Using the unnamed code with HISS, the ionisation energy, electron affinity and band gap of 10 films with (11-20) faces were calculated, and they are listed in the following table. All structures used here had first been relaxed with r2SCAN.

```
crystal            crystal structure    film  ionisation energy (eV)  electron affinity (eV)  band gap (eV)
Ca2SF2(11-20)                  P-3m1   9.7 Å                     5.5                   1.199           4.30
ZnMoN2(11-20)               P6_3/mmc   7.2 Å                     4.5                   3.351           1.12
Al3GaP2N2(11-20)                P3m1   5.2 Å                     6.2                   3.549           2.63
Ga4BSb2As3(11-20)                R3m   4.0 Å                     5.7                   3.568           2.18
CuSiAsS(11-20)                   R3m   3.8 Å                     6.1                   3.823           2.28
MgZn2N2(11-20)                 P-3m1   5.0 Å                     5.5                   4.210           1.32
PbTe(11-20)                NiAs type  11.2 Å                     4.7                   4.338           0.36
Al3InBAs5(11-20)                 R3m   5.9 Å                     5.2                   4.436           0.79
GaInF6(11-20)                    R-3   5.2 Å                    12.3                   5.059           7.28
MnNiF6(11-20)                    R-3   4.9 Å                    10.9                   7.657           3.24
```

The largest band gap belongs to GaInF6(11-20), at 7.28 eV, while PbTe(11-20) has the smallest, at 0.36 eV. As a tendency, the band gap increases with the ionisation energy, so crystals with a higher ionisation energy mostly show a larger band gap. Compared with Ca2SF2(11-20), CuSiAsS(11-20) has a higher ionisation energy (6.1 eV against 5.5 eV) but a smaller band gap (2.28 eV against 4.30 eV), which runs against the trend. Grouping the crystals shows that the 3 which contain fluorine reach a mean band gap of 4.94 eV, against 1.53 eV for the others.